### Crystals of three elements: formation energy, density and volume per atom

Calculations with LDA in SIESTA gave the formation energy, density and volume per atom shown here. The table contains 13 crystals of three elements.

```
crystal,formation energy (eV/atom),density (g/cm³),volume per atom (Å³)
MnFe2Co (P4/mmm),-0.050,9.64,9.71
HfTaC2 (P4/mmm),-0.938,14.07,11.32
RuBiO3 (P4mm),-1.159,9.67,12.30
Ti4CN (P2/c),-1.236,4.84,12.44
Al2CoMo (P4/mmm),-0.383,6.77,12.80
Al5CuRu4 (P-6m2),-0.388,7.46,13.42
TaNb3O10 (Cm),-3.157,5.44,13.52
NbAlRu2 (P4/mmm),-0.561,9.45,14.15
PdIrGe2 (P2_1),-0.256,12.55,14.68
PdWGe2 (P2_1),-0.106,12.02,15.04
Ta3NbSi4 (Pmm2),-0.362,10.14,15.31
WPCl (P-6m2),-0.180,8.45,16.38
Si2Ge2Sn (Cm),0.067,4.56,23.31
```

The density ranges from 4.56 g/cm³ for Si2Ge2Sn to 14.07 g/cm³ for HfTaC2. The volume per atom and the density show no clear relation in this table. Density is the mean atomic mass divided by the volume per atom. With mass in u and volume in Å³, the quotient is multiplied by 1.6605 to give g/cm³. RuBiO3 and Ti4CN agree closely in volume per atom, with 12.30 Å³ and 12.44 Å³. They differ clearly in density, with 9.67 g/cm³ and 4.84 g/cm³.